With PET-OMat-S in UPET, the distance to the site's neighbours and change in volume per atom were calculated for 17 point defects in crystals that contain antimony. The results are listed in the table.

```
crystal       crystal structure                      defect  mean distance to neighbours (Å)  change in volume (%)
GaInSbN                    P3m1                    11.1% Sn                           2.1604                   1.8
Ga3SbP2                    P3m1                    16.7% Zn                           2.4165                  -1.0
AlInSbP                    Pmm2  Zn-doped, cell of 32 atoms                           2.5470                  -0.3
In5SbP4                   I-4m2                      20% Mg                           2.5830                  -0.9
Ga3SbAs2                   P3m1  Sn-doped, cell of 36 atoms                           2.6085                  -0.1
Ga8In2Sb5As5                 Cm  Al-doped, cell of 40 atoms                           2.6354                   0.0
Al2Ga3Sb5                   R3m  Zn-doped, cell of 30 atoms                           2.6557                  -0.3
SrEuMg4Sb4                 P2/m                    12.5% Ge                           2.7341                  -2.1
BaCdSbF                  P4/nmm                    12.5% Si                           2.7470                  -1.2
TaNb3Sb2As2                Pmm2                     16.7% W                           2.7515                  -1.1
SnSb2Te2S2                 R-3m                      25% Ag                           2.8122                  -2.0
Al2Ga3InSb6                P3m1                    16.7% Hg                           2.8157                   0.8
In4Sb3As                  P-43m                      25% Sn                           2.8889                   3.0
In6Sb2As3P                 P3m1                    4.17% Hg                           2.9317                  -0.2
AlSb                zinc blende                      25% Pb                           2.9878                   9.8
Sb                         R-3m                    3.12% Au                           3.0074                  -3.1
InSb                       Cmcm  Sn-doped, cell of 24 atoms                           3.1401                  -0.4
```

No clear tendency links the distance to the site's neighbours to the change in volume per atom in these data. Nearly equal distance to the site's neighbours does not mean equal change in volume per atom here. AlSb with 25% Pb has 2.9878 Å and 9.8 %. Sb with 3.12% Au has 3.0074 Å and -3.1 %. The change in volume per atom ranges from -3.1 % for Sb with 3.12% Au to 9.8 % for AlSb with 25% Pb. Of these crystals, 4 contain aluminium. Their mean change in volume per atom is 2.5 %. For the others, it is -0.6 %.